Films with (100) faces that contain oxygen: minimum direct gap, electron affinity and ionisation energy

The table lists the minimum direct gap, electron affinity and ionisation energy of 7 films with (100) faces that contain oxygen, calculated with PBE+U in SIESTA. These calculations use structures previously relaxed with PBE.

```
crystal         crystal structure    film  minimum direct gap (eV)  electron affinity (eV)  ionisation energy (eV)
SrTiO3(100)                I4/mcm   5.6 Å                      3.4                    1.70                     5.1
Mg2Ti3O8(100)                C2/m   4.9 Å                      3.3                    1.99                     5.2
Sr2HfTiO6(100)               I4/m  11.3 Å                      3.2                    2.62                     5.8
HfTiO4(100)                  C2/m  18.3 Å                      2.5                    2.95                     5.4
ZrTiO4(100)                Pmn2_1   7.9 Å                      3.9                    3.14                     7.1
MgTiO3(100)                  C2/m   6.3 Å                      4.4                    3.19                     7.3
NaCuO2(100)                  C2/m  11.5 Å                      1.0                    5.11                     5.8
```

The largest electron affinity in the table belongs to NaCuO2(100), 5.11 eV, the smallest to SrTiO3(100), 1.70 eV. As a rule, where the electron affinity is larger, the ionisation energy is higher too. Against this tendency, NaCuO2(100) has a larger electron affinity than ZrTiO4(100) (5.11 eV against 3.14 eV) and yet a lower ionisation energy (5.8 eV against 7.1 eV).